**Calculated volume per atom, effective electron mass and density of crystals of space group P1**

Here 15 crystals of space group P1 are compared by their volume per atom, effective electron mass and density, each value calculated with rev-vdW-DF2 as implemented in VASP 6.6.1.

| crystal | volume per atom (Å³) | electron mass (mₑ) | density (g/cm³) |
|---|---|---|---|
| H2SO3 | 10.855 | 1.5 | 2.1 |
| TeH2O3 | 10.924 | 0.8 | 4.5 |
| H2SeO3 | 10.939 | 1.2 | 3.3 |
| P8Se11S | 24.057 | 0.7 | 4.0 |
| In4SeS3 | 24.503 | 0.3 | 5.4 |
| P8TeSe11 | 24.919 | 0.7 | 4.1 |
| Ge5Sn3Se8 | 25.091 | 0.2 | 5.6 |
| In4Se3S | 26.012 | 0.2 | 5.8 |
| Sn8Se5S3 | 26.237 | 0.2 | 5.7 |
| Re2Se4Cl5 | 26.913 | 2.6 | 4.9 |
| Ge3SnSe4S4 | 26.940 | 0.5 | 4.0 |
| AlIn2Se3 | 28.185 | 0.1 | 4.8 |
| GeSn3Se4S4 | 28.464 | 0.2 | 4.2 |
| BiSb5Te3Se4S2 | 28.651 | 0.1 | 6.1 |
| Bi3Sb3Te3Se4S2 | 29.289 | 0.1 | 6.6 |

Averaged over the 3 crystals that contain oxygen, the effective electron mass comes to 1.2 mₑ, compared with 0.5 mₑ for the rest. Effective electron mass and volume per atom tend to move in opposite directions here, a larger effective electron mass mostly coming with a smaller volume per atom.

Against the tendency, Re2Se4Cl5 combines a larger effective electron mass than In4SeS3 (2.6 mₑ against 0.3 mₑ) with a volume per atom that is larger (26.913 Å³ against 24.503 Å³). We find a further exception in Ge3SnSe4S4 and Ge5Sn3Se8. Although Ge3SnSe4S4 has the larger effective electron mass of the two, 0.5 mₑ compared with 0.2 mₑ, its volume per atom (26.940 Å³) is larger than that of Ge5Sn3Se8 (25.091 Å³). Whether every one of these crystals can actually be made is not shown by such calculations. Some exist only on paper.